UPET 0.3.1 calculations with PET-MAD-S 1.6+D3(BJ) gave the volume per atom and density of the 8 crystals of three elements set out in the table. Mean atomic masses are worked out from the formulae alone and are not part of the computed results.

```
crystal          mean atomic mass (u)  volume per atom (Å³)  density (g/cm³)
TiSiO4 (C2/m)                    23.3                   9.8            3.951
Be4I5Br3 (P1)                    75.9                  31.7            3.979
ZrTi3O8 (P-4m2)                  30.2                  12.0            4.185
Sn2Se3S (Pm)                     84.4                  25.3            5.543
Zn2CdO3 (I-4m2)                  48.5                  13.0            6.205
Mo4Se7S (P3m1)                   80.7                  20.3            6.600
GaIn3O6 (R3)                     51.0                  11.8            7.191
W4SeS7 (Pm)                      86.6                  18.3            7.853
```

On the whole, crystals with a higher mean atomic mass also have a larger volume per atom. The tendency is not without exceptions. Compare W4SeS7 and Be4I5Br3. Although W4SeS7 has the higher mean atomic mass (86.6 u, with 75.9 u for Be4I5Br3), its volume per atom is smaller, at 18.3 Å³ against 31.7 Å³. Averaged over the 4 crystals that contain oxygen, the volume per atom is 11.7 Å³. For the remainder the average is 23.9 Å³.